Below are the ionisation energy and electron affinity of 11 films with (001) faces, all calculated in CP2K 2026.2 at the PBEsol level. Structures: relaxed with r2SCAN before these calculations.

```
crystal       crystal structure              film  ionisation energy (eV)  electron affinity (eV)
LuAgSe2(001)         P2_12_12_1            20.1 Å                   5.738                    4.52
SiGe2(001)                 C2/c   9.7 Å, H-capped                   4.129                    3.23
YNbO4(001)                 P2/c             5.3 Å                   7.398                    3.34
Li4PH(001)               I4_1/a            12.1 Å                   3.388                    2.08
SrZrO3(001)                Pnma             5.8 Å                   5.336                    1.96
HfO2(001)                rutile             8.0 Å                   5.226                    1.90
OsS2(001)                  Pa-3             8.4 Å                   4.664                    4.09
Si3Ge2(001)                C2/m  10.7 Å, H-capped                   4.876                    3.65
RuS2(001)                  Pa-3             8.4 Å                   5.104                    4.33
BiPO4(001)                 Cmcm             7.2 Å                   7.089                    2.96
HfTe2(001)                Fd-3m             8.4 Å                   5.037                    5.02
```

Of all entries, YNbO4(001) has the highest ionisation energy, at 7.398 eV, while Li4PH(001) has the lowest, at 3.388 eV. These data show no clear trend of ionisation energy with electron affinity. Mean ionisation energy: 6.262 eV for the 4 crystals that contain oxygen, 4.705 eV for the rest.